This entry gives lattice parameter a and Young's modulus for 12 crystals with the rock-salt structure. The values come from rev-vdW-DF2 calculations in CP2K.

| crystal | a (Å) | Young's modulus (GPa) |
|---|---|---|
| ZrC | 4.69 | 409 |
| ZrN | 4.60 | 389 |
| YN | 4.90 | 299 |
| CaO | 4.82 | 191 |
| YP | 5.66 | 154 |
| SrO | 5.20 | 146 |
| YAs | 5.81 | 132 |
| CdO | 4.76 | 126 |
| YSb | 6.20 | 96 |
| PbTe | 6.60 | 61 |
| KF | 5.34 | 47 |
| KH | 5.63 | 28 |

Young's modulus ranges from 28 GPa for KH to 409 GPa for ZrC. The Young's modulus mostly runs against the lattice parameter a. A larger lattice parameter a tends to mean a lower Young's modulus. An example that breaks the trend is YP, whose lattice parameter a of 5.66 Å is larger than the 4.76 Å of CdO, but whose Young's modulus of 154 GPa is higher than the 126 GPa of CdO. YAs and KF do not follow the trend either. The lattice parameter a of YAs (5.81 Å) is larger than that of KF (5.34 Å), but the Young's modulus of YAs (132 GPa) is higher than the Young's modulus of KF (47 GPa). Down one group: YN 299 GPa, YP 154 GPa, YAs 132 GPa, YSb 96 GPa. The Young's modulus falls at each step. Compare ZrC with CdO. Lattice parameter a: 4.69 Å and 4.76 Å, nearly the same. Young's modulus: 409 GPa and 126 GPa, clearly different.